Calculated band gap, effective hole mass, mean nearest-neighbour distance and effective electron mass for crystals that contain bromine

What follows is a table of 15 crystals that contain bromine, each given with its band gap, effective hole mass, mean nearest-neighbour distance and effective electron mass. None of these figures was measured: they come from calculations with r2SCAN+rVV10, carried out in VASP 6.6.1.

| crystal | band gap (eV) | hole mass (mₑ) | mean nearest-neighbour distance (Å) | electron mass (mₑ) |
|---|---|---|---|---|
| BeBrCl (Pbam) | 6.07 | 1.87 | 2.0827 | 0.56 |
| BiBr3 (P-31m) | 2.94 | 1.21 | 2.8742 | 0.51 |
| SrSnBr4 (P4/nmm) | 2.85 | 1.05 | 2.9433 | 0.56 |
| Bi2BrClO2 (P4mm) | 2.72 | 1.32 | 2.5856 | 0.37 |
| SnPbBr4 (R-3m) | 2.35 | 2.83 | 3.0125 | 0.45 |
| BiSBr (Pnma) | 2.26 | 1.09 | 2.7535 | 0.41 |
| HgBr (I4/mmm) | 2.10 | 0.71 | 2.5942 | 0.35 |
| CdHgBr4 (P-4m2) | 2.08 | 0.77 | 2.6359 | 0.31 |
| IrTe6Br3 (R-3c) | 1.27 | 0.68 | 2.7550 | 0.35 |
| Au4BrN (P-43m) | 1.25 | 0.42 | 2.0698 | 0.47 |
| LiAlBr4 (P-4m2) | 1.15 | 0.76 | 2.4789 | 0.30 |
| SnPBr (P3m1) | 0.85 | 0.61 | 2.6843 | 0.42 |
| La2GeBr2 (R-3m) | 0.60 | 0.88 | 3.0779 | 0.42 |
| SnAsBr (P3m1) | 0.50 | 0.26 | 2.7637 | 0.38 |
| CrCoS2Br2 (P2_1/m) | 0.43 | 0.89 | 2.3393 | 0.68 |

Among these crystals, BeBrCl has the largest band gap, at 6.07 eV, and CrCoS2Br2 the smallest, at 0.43 eV. Broadly speaking, band gap and effective hole mass increase together in this table. The trend fails for IrTe6Br3 against CrCoS2Br2: IrTe6Br3 leads in band gap (1.27 eV against 0.43 eV), but its effective hole mass is smaller (0.68 mₑ against 0.89 mₑ).